The maximum gap near the Fermi level and substitution energy of point defects in crystals that contain aluminium

The table below lists the maximum gap near the Fermi level and substitution energy of 9 point defects in crystals that contain aluminium, as calculated with PBEsol in Quantum ESPRESSO.

| crystal | crystal structure | defect | max. gap near the Fermi level (eV) | substitution energy (eV) |
|---|---|---|---|---|
| AlInCu2O4 | P2/m | Cl-doped, cell of 32 atoms | 0.77 | 4.02 |
| AlGa5As4P2 | Pmm2 | Si-doped, cell of 24 atoms | 0.68 | 1.26 |
| AlGaO3 | R3c | Cd-doped, cell of 40 atoms | 3.34 | 4.42 |
| AlCuO2 | R-3m | Mg-doped, +0.8% biaxial strain in the (0001) plane, cell of 28 atoms | 2.10 | 1.69 |
| Ga3AlAs4 | Pmm2 | Ge-doped, cell of 32 atoms | 0.46 | 1.39 |
| GaAlP2 | P-4m2 | Se-doped, cell of 32 atoms | 1.29 | 0.59 |
| Zn2Al3InO8 | Cm | Ti-doped, cell of 28 atoms | 2.18 | 1.29 |
| Al2GaN3 | P3m1 | Sc-doped, cell of 48 atoms | 3.06 | 0.05 |
| GaAlN2 | P-4m2 | O-doped, cell of 32 atoms | 2.44 | −0.62 |

There is no obvious connection here between substitution energy and maximum gap near the Fermi level.

All defects considered here are neutral. Their energies are given for atoms exchanged with the pure elements.